For 9 crystals of space group P4/mmm, we calculated the density of states near the Fermi level, Fermi velocity and net spin moment per atom with PBEsol in Quantum ESPRESSO 7.5, and the results are collected in the table below. Structural relaxation had been carried out beforehand with PBE.

| crystal | DOS within 0.2 eV of the Fermi level (states/eV per atom) | mean Fermi velocity (×10⁵ m/s) | net moment per atom (μB) |
|---|---|---|---|
| Al2CoNi | 0.5 | 4.22 | 0.1 |
| NiAgPt2 | 1.1 | 3.42 | 0.3 |
| HfCrCN | 0.5 | 3.92 | 0.6 |
| AlFeNi2 | 0.8 | 3.21 | 0.8 |
| Co2NiIr | 1.5 | 2.59 | 1.1 |
| MnGa | 0.5 | 5.03 | 1.3 |
| Ni2PdPt | 1.6 | 2.63 | 0.6 |
| Ti2AlCu | 1.2 | 2.87 | 0.0 |
| FeNiPt2 | 0.8 | 3.52 | 1.2 |

The net spin moment per atom and the density of states near the Fermi level do not appear to be related in any systematic way here. The 3 crystals that contain aluminium have a mean net spin moment per atom of 0.3 μB, compared with 0.8 μB for the rest. Among the crystals listed, the largest net spin moment per atom is found for MnGa, at 1.3 μB, while Ti2AlCu has the smallest, at 0.0 μB.